The 16 point defects in crystals that contain lead in the table below were calculated with PBEsol in VASP 6.6.1, and for each we give the distance to the site's neighbours and maximum gap near the Fermi level.

```
crystal    crystal structure                                             defect  mean distance to neighbours (Å)  max. gap near the Fermi level (eV)
Pb6Te5Se               P-3m1                         Na-doped, cell of 36 atoms                            3.157                                0.68
RbPb2I5               I4/mcm                                              5% Se                            3.112                                1.68
PbSe                  I4/mmm      25% Au, +1% biaxial strain in the (001) plane                            2.957                                0.21
Pb2TeS                  R-3m                          O-doped, cell of 28 atoms                            2.930                                0.45
CdPb4SeS4                 Cm                                              25% P                            2.825                                0.33
CdPbSe2               P6_3mc                         Bi-doped, cell of 32 atoms                            2.776                                0.74
Ba2PbO4               I4/mmm                                             25% Cl                            2.592                                0.45
NbCoPb          half-Heusler                          W-doped, cell of 24 atoms                            2.537                                0.92
BaTi2PbO6               I4mm                         In-doped, cell of 30 atoms                            2.101                                1.81
PbTiO3                  Cmm2  16.7% In, −0.5% biaxial strain in the (110) plane                            2.101                                1.99
Ba2HfPbO6              Fm-3m                         Ta-doped, cell of 40 atoms                            2.023                                2.17
LiGaPb2O6              P-31m                         Sb-doped, cell of 30 atoms                            2.000                                0.53
NbAlPb2O6             P4/mmm                                            16.7% F                            1.990                                1.76
Sn3PbO4                    –                  Cu-doped, sheet, cell of 32 atoms                            1.925                                1.63
ZnPbO2                P4/nmm      25% Al, +2% biaxial strain in the (001) plane                            1.891                                0.21
Ba2TiPbO6               P4mm                          V-doped, cell of 40 atoms                            1.837                                0.62
```

- Na-doped Pb6Te5Se has the largest distance to the site's neighbours in the table, at 3.157 Å, and V-doped Ba2TiPbO6 has the smallest distance to the site's neighbours, at 1.837 Å.
- The distance to the site's neighbours and the maximum gap near the Fermi level vary largely independently of each other across the table.
- Averaged over the 9 crystals that contain oxygen, the distance to the site's neighbours is 2.051 Å. For the remaining crystals it is 2.899 Å.